### The change in volume per atom and distance to the site's neighbours of point defects in crystals that contain scandium

We have now completed PBEsol calculations in VASP 6.6.1 for 10 point defects in crystals that contain scandium, and the table below gives the resulting change in volume per atom and distance to the site's neighbours for each of them.

| crystal | crystal structure | defect | change in volume (%) | mean distance to neighbours (Å) |
|---|---|---|---|---|
| Sc9ZrIn2 | P4/mmm | Y-doped, cell of 24 atoms | 1.2 | 3.2054 |
| ScNiSb | half-Heusler | 25% Ag | 5.2 | 2.7457 |
| ScNbSi2 | Pmn2_1 | 12.5% Ti, −2.4% biaxial strain in the (010) plane | 0.1 | 2.6352 |
| MgScSe2I | I-4m2 | Zr-doped, cell of 25 atoms | 0.3 | 2.5565 |
| YSc2N3 | P2/m | 8.33% Ge | 5.5 | 2.5388 |
| Y3Sc3InN7 | R3m | Ga-doped, cell of 42 atoms | -0.5 | 2.2910 |
| Sc4Al3N7 | R-3m | 11.1% Zn | 0.9 | 2.2010 |
| Sc3InO6 | Cm | 16.7% Zn | -0.3 | 2.1779 |
| ScAlN2 | R-3m | Si-doped, cell of 28 atoms | -1.3 | 1.9879 |
| Sc2ZnSnO6 | R3 | V-doped, cell of 40 atoms | -1.5 | 1.9549 |

The largest distance to the site's neighbours in the table belongs to Y-doped Sc9ZrIn2 (3.2054 Å), and the smallest to V-doped Sc2ZnSnO6 (1.9549 Å). There is a general tendency for the change in volume per atom to be larger where the distance to the site's neighbours is larger, even if not every crystal follows it. The comparison between Y-doped Sc9ZrIn2 and YSc2N3 with 8.33% Ge runs the other way. Although the distance to the site's neighbours of Y-doped Sc9ZrIn2 is larger, at 3.2054 Å against 2.5388 Å, its change in volume per atom is smaller, at 1.2 % against 5.5 %. The change in volume per atom of Zr-doped MgScSe2I and of YSc2N3 with 8.33% Ge differs clearly (0.3 % and 5.5 %) even though their distance to the site's neighbours is nearly identical (2.5565 Å and 2.5388 Å).